Table contents: distance to the site's neighbours and change in volume per atom of 9 copper-doped crystals, from PBE calculations performed with VASP.

```json
[
  {"crystal": "Mg2Mn2N", "crystal structure": "Cmmm", "defect": "Cu-doped, cell of 30 atoms", "mean distance to neighbours (Å)": 2.88, "change in volume (%)": -0.81},
  {"crystal": "SrIr2", "crystal structure": "cubic Laves", "defect": "Cu-doped, cell of 24 atoms", "mean distance to neighbours (Å)": 2.77, "change in volume (%)": -0.11},
  {"crystal": "CoGe", "crystal structure": "P2_13", "defect": "Cu-doped, cell of 32 atoms", "mean distance to neighbours (Å)": 2.68, "change in volume (%)": 0.86},
  {"crystal": "Al6Co2Ni3Ir", "crystal structure": "I4/mmm", "defect": "Cu-doped, cell of 24 atoms", "mean distance to neighbours (Å)": 2.53, "change in volume (%)": 0.64},
  {"crystal": "Ti2MnNiO6", "crystal structure": "R3", "defect": "Cu-doped, cell of 40 atoms", "mean distance to neighbours (Å)": 2.19, "change in volume (%)": 0.06},
  {"crystal": "CoNiC2O6", "crystal structure": "R-3", "defect": "Cu-doped, cell of 40 atoms", "mean distance to neighbours (Å)": 2.16, "change in volume (%)": 0.48},
  {"crystal": "Sr2NCl", "crystal structure": "R-3m", "defect": "Cu-doped, cell of 28 atoms", "mean distance to neighbours (Å)": 2.11, "change in volume (%)": -2.26},
  {"crystal": "MgZnO2", "crystal structure": "P-4m2", "defect": "Cu-doped, +2% biaxial strain in the (001) plane, cell of 32 atoms", "mean distance to neighbours (Å)": 2.01, "change in volume (%)": -0.49},
  {"crystal": "Cs4PdPtC4", "crystal structure": "P-3m1", "defect": "Cu-doped, cell of 40 atoms", "mean distance to neighbours (Å)": 1.92, "change in volume (%)": -0.10}
]
```

The distance to the site's neighbours ranges from 1.92 Å for Cu-doped Cs4PdPtC4 to 2.88 Å for Cu-doped Mg2Mn2N. No clear relation between distance to the site's neighbours and change in volume per atom is apparent in this set. Averaged over the 3 crystals that contain oxygen, the distance to the site's neighbours is 2.12 Å. The other crystals average 2.48 Å.